The table covers 17 crystals that contain selenium. Its columns give the mean nearest-neighbour distance and minimum direct gap, as calculated with r2SCAN in the unnamed code. The mean atomic mass depends only on the formula. The calculations do not affect it.

| crystal | mean nearest-neighbour distance (Å) | mean atomic mass (u) | minimum direct gap (eV) |
|---|---|---|---|
| CaSeO4 (Cmcm) | 1.76 | 30.51 | 5.06 |
| Ca3SiSe (Imma) | 2.85 | 45.46 | 0.71 |
| CaCu2SiSeS3 (Cm) | 2.26 | 46.30 | 2.09 |
| ScAlCu2SeS3 (P1) | 2.31 | 46.77 | 1.87 |
| Zn8Se3S5 (P3m1) | 2.36 | 57.52 | 2.04 |
| Al2TeSeS (Cc) | 2.37 | 58.52 | 3.18 |
| Mg2AlAgSe4 (I-42m) | 2.47 | 62.42 | 2.46 |
| Mg2SnSe3 (P-3m1) | 2.80 | 67.37 | 1.35 |
| Li2HgSiSe4 (I-42m) | 2.39 | 69.80 | 1.75 |
| AlGaCu2Te2Se2 (C2) | 2.47 | 79.62 | 0.85 |
| Ag2SiSe3 (Cmc2_1) | 2.38 | 80.12 | 1.25 |
| ZnAg2SnSe3S (Cm) | 2.45 | 83.60 | 0.21 |
| Cd2SeS (I-42d) | 2.58 | 83.96 | 1.26 |
| Cd6TeSe3S2 (P2) | 2.63 | 91.92 | 0.53 |
| Cd2Hg2SeS3 (P3m1) | 2.57 | 100.14 | 0.37 |
| Cd2TeSe (I-42d) | 2.71 | 107.85 | 1.03 |
| SnPb3Se4 (C2/m) | 3.05 | 132.02 | 0.34 |

Most crystals with a higher mean atomic mass show a smaller minimum direct gap. The tendency does not hold for Li2HgSiSe4 and Ca3SiSe. The mean atomic mass of Li2HgSiSe4 is higher: 69.80 u against 45.46 u. But its minimum direct gap is larger: 1.75 eV against 0.71 eV. Of the crystals in the table, CaSeO4 has the largest minimum direct gap, at 5.06 eV. ZnAg2SnSe3S has the smallest, at 0.21 eV.